For 10 films that contain oxygen, the electron affinity, ionisation energy and band gap were calculated with PBE using CP2K 2026.2, and the results are collected below. All calculations start from structures that had already been relaxed with PBEsol.

| crystal | crystal structure | film | electron affinity (eV) | ionisation energy (eV) | band gap (eV) |
|---|---|---|---|---|---|
| GeSnO4(100) | Cmmm | 9.7 Å | 7.481 | 7.974 | 0.494 |
| Zn2GeO4(110) | I-42d | 12.6 Å | 5.423 | 7.484 | 2.060 |
| SiO2(001) | rutile | 4.0 Å | 5.058 | 7.024 | 1.966 |
| TiSnO4(100) | I-4m2 | 3.8 Å | 4.931 | 7.768 | 2.837 |
| TaNO(001) | C2/m | 12.8 Å | 4.369 | 6.090 | 1.721 |
| CaSc2ZrO6(010) | P2_1/c | 10.3 Å | 3.465 | 6.568 | 3.103 |
| AlHO2(010) | Pnma | 5.7 Å | 2.847 | 7.280 | 4.434 |
| ScAlMgO4(11-20) | R3m | 6.5 Å | 2.034 | 5.762 | 3.728 |
| SrHfO3(100) | I4/mcm | 5.7 Å | 1.605 | 5.348 | 3.743 |
| LaYO3(010) | C2/m | 5.7 Å | 1.354 | 3.720 | 2.366 |

As a rule, the ionisation energy and the electron affinity go up together here, though not in every case. AlHO2(010) does not fit this tendency. Its ionisation energy is higher than that of TaNO(001) (7.280 eV against 6.090 eV), yet its electron affinity is smaller (2.847 eV against 4.369 eV). GeSnO4(100) has the highest ionisation energy in the table, at 7.974 eV, and LaYO3(010) the lowest, at 3.720 eV.